### Films with (11-20) faces and their mean nearest-neighbour distance and surface energy

Each row is one of 9 films with (11-20) faces. The columns give the mean nearest-neighbour distance and surface energy. These were calculated in UPET with PET-MAD-S 1.6+D3(BJ).

| crystal | crystal structure | film | mean nearest-neighbour distance (Å) | surface energy (J/m²) |
|---|---|---|---|---|
| Cd3TeSeS(11-20) | P3m1 | 4.4 Å | 2.552 | 0.370 |
| AlCuTe2(11-20) | P3m1 | 4.2 Å | 2.529 | 0.389 |
| Sc2SeC(11-20) | P3m1 | 3.8 Å | 2.358 | 0.400 |
| Ga2S3(11-20) | R-3c | 6.2 Å | 2.288 | 0.516 |
| BaCaF4(11-20) | R-3m | 8.3 Å | 2.347 | 0.540 |
| Ga3SbAsP(11-20) | P3m1 | 6.2 Å | 2.419 | 0.787 |
| GaAlP2(11-20) | P3m1 | 5.8 Å | 2.320 | 1.069 |
| YAlN2(11-20) | P3m1 | 3.4 Å | 1.914 | 1.125 |
| VAlC2(11-20) | R3m | 9.8 Å | 1.864 | 2.294 |

The surface energy is highest for VAlC2(11-20) (2.294 J/m²) and lowest for Cd3TeSeS(11-20) (0.370 J/m²). The surface energy and the mean nearest-neighbour distance tend to move in opposite directions. A higher surface energy mostly goes with a smaller mean nearest-neighbour distance. Ga3SbAsP(11-20) is an exception. Its surface energy is higher than that of Ga2S3(11-20) (0.787 J/m² against 0.516 J/m²). But its mean nearest-neighbour distance is larger: 2.419 Å against 2.288 Å. Among the crystals, 4 contain aluminium. On average, their surface energy is 1.219 J/m². The remaining crystals average 0.523 J/m².